Crystals that contain aluminium: effective electron mass and band gap

Consider 14 crystals that contain aluminium. For each of them, effective electron mass and band gap were calculated with AM05, using SIESTA, and the results are collected in the table.

\begin{tabular}{lrrr}
\hline
crystal & structure & electron mass (mₑ) & band gap (eV) \\
\hline
La2ScAlO6 & P-6m2 & 1.019 & 3.3 \\
La5AlO9 & P3m1 & 0.910 & 2.4 \\
Li2AlRhO4 & P-3m1 & 0.902 & 1.2 \\
AlInO3 & R3c & 0.279 & 2.2 \\
Al2GaInSb4 & P-4m2 & 0.040 & 0.5 \\
AlCd2AuTe4 & I-42m & 0.053 & 0.5 \\
Al6GaAs6N & Cm & 0.109 & 0.6 \\
AlGa2SbAs2 & P1 & 0.043 & 0.5 \\
YScAl2O6 & R3 & 0.671 & 4.4 \\
Al2GaInN4 & P-4m2 & 0.209 & 1.8 \\
AlCd2CuTe4 & I-42m & 0.086 & 0.9 \\
AlCd2AgTe4 & I-42m & 0.089 & 1.0 \\
YAlN2 & R-3m & 0.302 & 0.6 \\
AlP & wurtzite & 0.323 & 1.9 \\
\hline
\end{tabular}

If the rows are compared pairwise, the one with the larger band gap usually also has the larger effective electron mass. AlInO3 runs against this trend. Its band gap is larger than that of Li2AlRhO4 (2.2 eV against 1.2 eV), yet its effective electron mass is smaller (0.279 mₑ against 0.902 mₑ). Consider the series AlCd2CuTe4 0.9 eV, AlCd2AgTe4 1.0 eV, AlCd2AuTe4 0.5 eV. One element moves down its group at each step, yet the band gap does not change in one direction throughout. If only the 5 crystals that contain oxygen are taken, the mean band gap is 2.7 eV. Without them it is 0.9 eV.